# Calculated band gap on the k-point mesh and formation energy for crystals of four elements

For 10 crystals of four elements, the table gives the band gap on the k-point mesh and formation energy as calculated with PBE+U. The calculations were run in VASP. Gaps under 0.1 eV are given as zero. The mean atomic mass column does not come from the calculations but from the chemical formula.

| crystal | gap on the k-point mesh (eV) | formation energy (eV/atom) | mean atomic mass (u) |
|---|---|---|---|
| Mg2Cr3CoO8 (C2/m) | 2.1 | -2.431 | 28.0 |
| K2Fe2Sb2O7 (P-3m1) | 3.4 | -1.843 | 42.0 |
| Gd2Tb2Fe3C6 (R-3m) | 0.0 | 0.504 | 67.1 |
| Cs6MnFeO5 (Cm) | 0.9 | -1.454 | 76.0 |
| TlNiSnO4 (P-3m1) | 0.4 | -1.055 | 63.7 |
| VFeReO6 (P4_2nm) | 0.4 | -2.075 | 43.2 |
| GdLu2Al9Ni6 (P6/mmm) | 0.0 | -0.637 | 61.2 |
| CaTi4Cr3O12 (Im-3) | 0.8 | -3.051 | 29.0 |
| CoNiCuO4 (Pnma) | 0.0 | -0.977 | 35.0 |
| GdTl9Te4Se2 (I4/m) | 0.5 | -0.675 | 166.6 |

For the 3 crystals that contain nickel, the average band gap on the k-point mesh is 0.1 eV. For all the others it is 1.2 eV. On the whole, the formation energy tends to be lower where the band gap on the k-point mesh is larger. This does not hold for K2Fe2Sb2O7 and CaTi4Cr3O12. Although K2Fe2Sb2O7 has a larger band gap on the k-point mesh, 3.4 eV against 0.8 eV, its formation energy of -1.843 eV/atom is higher than the -3.051 eV/atom of CaTi4Cr3O12. A further case is Cs6MnFeO5 compared with VFeReO6. Their band gap on the k-point mesh values are 0.9 eV and 0.4 eV, so the larger band gap on the k-point mesh belongs to Cs6MnFeO5, while their formation energy values are -1.454 eV/atom and -2.075 eV/atom, which means the formation energy of Cs6MnFeO5 is higher.